Below are calculated band gap and volume per atom for 8 crystals of space group P6_3/mmc. The method throughout is PBE, and the code is ABINIT 10.8.3.

| crystal | band gap (eV) | volume per atom (Å³) |
|---|---|---|
| NaS | 1.198 | 22.89 |
| Al | 0.000 | 16.49 |
| WP2 | 0.000 | 16.79 |
| Nb4AlC3 | 0.000 | 13.05 |
| MoB2 | 0.000 | 9.57 |
| OsB2 | 0.000 | 9.15 |
| Li3As | 0.650 | 16.10 |
| NaLiS2 | 0.877 | 20.04 |

The largest volume per atom belongs to NaS, with 22.89 Å³, and the smallest volume per atom to OsB2, with 9.15 Å³. The volume per atom and the band gap mostly rise together here, with a few crystals out of step. Take WP2 (volume per atom 16.79 Å³, band gap 0.000 eV) and Li3As (volume per atom 16.10 Å³, band gap 0.650 eV). The first has the larger volume per atom, but its band gap is smaller, which goes against the trend. With PBE, volumes usually come out slightly too large, so the densities are slightly too low.